# Summary of computed mean nearest-neighbour distances for crystals that contain mercury

We calculated the mean nearest-neighbour distances of 12 crystals that contain mercury with AM05 as implemented in Quantum ESPRESSO 7.5, and the values are collected in the table. The mean atomic mass column was determined from the composition alone and did not depend on the calculations.

| crystal | mean nearest-neighbour distance (Å) | mean atomic mass (u) |
|---|---|---|
| Mg2Hg2SeS3 (P3m1) | 2.51 | 78.12 |
| Zn2Hg2SeS3 (P3m1) | 2.43 | 88.39 |
| Cd2HgSeS2 (P3m1) | 2.56 | 94.75 |
| Hg3S2Cl2 (I2_13) | 2.55 | 105.26 |
| MgHgTeSe (R3m) | 2.69 | 107.87 |
| HgO (rock salt) | 2.43 | 108.29 |
| ZnHgAs (half-Heusler) | 2.77 | 113.63 |
| HgS (zinc blende) | 2.56 | 116.33 |
| ZnHgTeSe (R3m) | 2.60 | 118.14 |
| Hg2SeS (P-4m2) | 2.59 | 128.05 |
| CdHgTeSe (R3m) | 2.70 | 129.89 |
| HgTe (zinc blende) | 2.84 | 164.09 |

A tendency was seen for the mean nearest-neighbour distance to be larger in crystals with a higher mean atomic mass. An exception was HgO, whose mean atomic mass of 108.29 u exceeded the 94.75 u of Cd2HgSeS2, while its mean nearest-neighbour distance of 2.43 Å was smaller than the 2.56 Å of Cd2HgSeS2.